### Lattice parameter a, maximum atomic spin moment and minimum optical phonon frequency in crystals with the Heusler structure

Calculations with HSE06 in the unnamed plane-wave code gave the lattice parameter a, maximum atomic spin moment and minimum optical phonon frequency of 6 crystals with the Heusler structure. The table shows the results.

```
crystal  a (Å)  max. spin moment of an atom (μB)  min. optical phonon at Γ (cm⁻¹)
FeCo2Pb  6.132                              3.36                            123.9
MnAlCu2  6.014                              4.27                            132.4
MnCo2Ge  5.721                              3.63                            213.0
Al2CoNi  5.754                              1.46                            214.6
CrCo2Ge  5.688                              2.39                            220.6
AlFeCo2  5.687                              3.17                            238.7
```

Of all crystals here, AlFeCo2 has the highest minimum optical phonon frequency, with 238.7 cm⁻¹. At the other end is FeCo2Pb, with 123.9 cm⁻¹. The lattice parameter a tends to fall as the minimum optical phonon frequency rises. When the minimum optical phonon frequency is higher, the lattice parameter a is mostly smaller. An exception is Al2CoNi. Its minimum optical phonon frequency of 214.6 cm⁻¹ is higher than the 213.0 cm⁻¹ of MnCo2Ge. Its lattice parameter a of 5.754 Å is larger than the 5.721 Å of MnCo2Ge.